Calculated minimum direct gap, electron affinity and ionisation energy of films with (110) faces

We calculated the minimum direct gap, electron affinity and ionisation energy of 13 films with (110) faces with r2SCAN in VASP and list the results below. Before these calculations, the geometries were relaxed with PBEsol.

| crystal | crystal structure | film | minimum direct gap (eV) | electron affinity (eV) | ionisation energy (eV) |
|---|---|---|---|---|---|
| MgSiAs2(110) | I-42d | 12.6 Å | 1.2 | 4.31 | 5.493 |
| Ta2O5(110) | Cmmm | 11.1 Å | 3.3 | 3.98 | 6.814 |
| AlSb(110) | zinc blende | 8.7 Å | 1.5 | 4.18 | 5.106 |
| BP(110) | zinc blende | 19.2 Å | 1.7 | 5.05 | 5.668 |
| LiAsSe2(110) | C2/m | 16.3 Å | 0.3 | 4.83 | 5.137 |
| YScN2(110) | P4/mmm | 9.4 Å | 0.4 | 2.78 | 3.226 |
| SnO2(110) | rutile | 6.8 Å | 1.6 | 6.53 | 8.099 |
| Ba2PtH6(110) | Cmce | 8.2 Å | 2.5 | 1.49 | 3.833 |
| Mg2Sn(110) | antifluorite | 11.9 Å | 0.4 | 3.74 | 3.900 |
| GaBi(110) | zinc blende | 9.0 Å | 0.4 | 3.93 | 4.146 |
| AlN(110) | zinc blende | 6.2 Å | 3.2 | 3.01 | 5.981 |
| SiO2(110) | C222_1 | 4.4 Å | 6.4 | 2.40 | 8.760 |
| SiGeO4(110) | I4_1md | 4.3 Å | 3.7 | 5.41 | 9.094 |

Crystals with a higher ionisation energy tend to have a larger minimum direct gap as well. The trend does not hold for MgSiAs2(110) relative to Ba2PtH6(110). The ionisation energy is higher for MgSiAs2(110) (5.493 eV) than for Ba2PtH6(110) (3.833 eV), while the minimum direct gap is smaller for MgSiAs2(110) (1.2 eV) than for Ba2PtH6(110) (2.5 eV). Averaged over the 4 crystals that contain oxygen, the minimum direct gap is 3.8 eV, against 1.3 eV for the rest.